Each row of the table corresponds to one of 9 crystals of space group Pmn2_1 and gives its band gap, shear modulus and Poisson's ratio. The values were calculated with PBEsol using GPAW.

\begin{tabular}{lrrr}
\hline
crystal & band gap (eV) & shear modulus (GPa) & Poisson's ratio \\
\hline
FePI & 0.336 & 68.3 & 0.229 \\
CuBiPCl & 0.443 & 19.2 & 0.318 \\
K2Na2AsCl & 0.000 & 6.5 & 0.291 \\
RuAsP & 0.332 & 128.6 & 0.220 \\
CdPbSe2 & 0.580 & 17.1 & 0.337 \\
Al2SbAs & 0.784 & 33.6 & 0.271 \\
LiBiPCl & 0.534 & 18.7 & 0.248 \\
OsTeSe & 0.555 & 88.2 & 0.250 \\
Ga2SbAs & 0.000 & 34.6 & 0.255 \\
\hline
\end{tabular}

Across the table, crystals with a higher Poisson's ratio tend to have a lower shear modulus, although the trend is not strict. One departure from this trend is Al2SbAs: its Poisson's ratio of 0.271 is higher than that of LiBiPCl (0.248), yet its shear modulus, 33.6 GPa, is higher than the 18.7 GPa of LiBiPCl.

Although the Poisson's ratio of LiBiPCl is close to that of OsTeSe, at 0.248 compared with 0.250, the two crystals have clearly different shear moduli, 18.7 GPa for LiBiPCl and 88.2 GPa for OsTeSe. For the 3 crystals that contain chlorine, the mean shear modulus comes to 14.8 GPa, against 61.7 GPa for the other entries. The shear modulus ranges from 6.5 GPa for K2Na2AsCl up to 128.6 GPa for RuAsP.